## Table of density and shear modulus for crystals that contain barium

Calculations with PBEsol in Quantum ESPRESSO give the density and shear modulus of the 12 crystals that contain barium shown in the table.

<table>
<tr><th>crystal</th><th>structure</th><th>density (g/cm³)</th><th>shear modulus (GPa)</th></tr>
<tr><td>BaPbO3</td><td>cubic perovskite</td><td>8.30</td><td>67</td></tr>
<tr><td>BaNaSrClO6</td><td>F-43m</td><td>5.13</td><td>54</td></tr>
<tr><td>Ba2ScTaO6</td><td>Fm-3m</td><td>7.21</td><td>101</td></tr>
<tr><td>BaAuSb</td><td>P6_3/mmc</td><td>8.38</td><td>30</td></tr>
<tr><td>Ba4S3O</td><td>Pm-3m</td><td>4.63</td><td>28</td></tr>
<tr><td>BaSi2</td><td>P4_332</td><td>4.34</td><td>35</td></tr>
<tr><td>Ba2WMoO8</td><td>I-4</td><td>5.72</td><td>25</td></tr>
<tr><td>Ba4SeS3</td><td>Pm-3m</td><td>4.59</td><td>25</td></tr>
<tr><td>BaSrZrTiO6</td><td>F-43m</td><td>5.77</td><td>100</td></tr>
<tr><td>Ba3MgS4</td><td>Pm-3m</td><td>4.00</td><td>27</td></tr>
<tr><td>BaSi</td><td>Cmcm</td><td>4.55</td><td>19</td></tr>
<tr><td>K3Ba</td><td>Fm-3m</td><td>1.59</td><td>2</td></tr>
</table>

Of all entries, BaAuSb has the highest density (8.38 g/cm³) and K3Ba the lowest (1.59 g/cm³). The density and the shear modulus tend to rise together: where the density is higher, the shear modulus is usually higher too. Compare Ba2WMoO8 and BaSi2: the density is 5.72 g/cm³ for Ba2WMoO8 and 4.34 g/cm³ for BaSi2, so Ba2WMoO8 has the higher density. Its shear modulus, however, is lower: 25 GPa against 35 GPa.